Calculations with HSE06 in VASP provided the band gaps of 7 crystals that contain cadmium, which are summarized in the table below. These calculations start from structures that had previously been relaxed with PBE. Only the mean atomic mass is not a calculated quantity here. It is fixed by the formula.

<table>
<tr><th>crystal</th><th>structure</th><th>mean atomic mass (u)</th><th>band gap (eV)</th></tr>
<tr><td>MgCdSn2O4</td><td>Amm2</td><td>55</td><td>0.66</td></tr>
<tr><td>Cd5Te3Se2</td><td>Cm</td><td>110</td><td>1.22</td></tr>
<tr><td>MgZn2Cd3Se2S4</td><td>P3m1</td><td>65</td><td>2.33</td></tr>
<tr><td>AlInCdO4</td><td>R3m</td><td>45</td><td>2.37</td></tr>
<tr><td>Mg2ZnCd3Se2S4</td><td>P3m1</td><td>61</td><td>2.51</td></tr>
<tr><td>Mg3ZnCdO5</td><td>P2/m</td><td>33</td><td>3.62</td></tr>
<tr><td>Na6CdCl8</td><td>Fm-3m</td><td>36</td><td>5.53</td></tr>
</table>

The band gap and the mean atomic mass tend to move in opposite directions: a larger band gap usually comes with a lower mean atomic mass. Not every pair follows the rule. For MgZn2Cd3Se2S4 the band gap is 2.33 eV and for MgCdSn2O4 it is 0.66 eV, yet the mean atomic mass of MgZn2Cd3Se2S4 (65 u) is higher than that of MgCdSn2O4 (55 u). At the upper end of the band gap column stands Na6CdCl8 with 5.53 eV. At the lower end stands MgCdSn2O4 with 0.66 eV.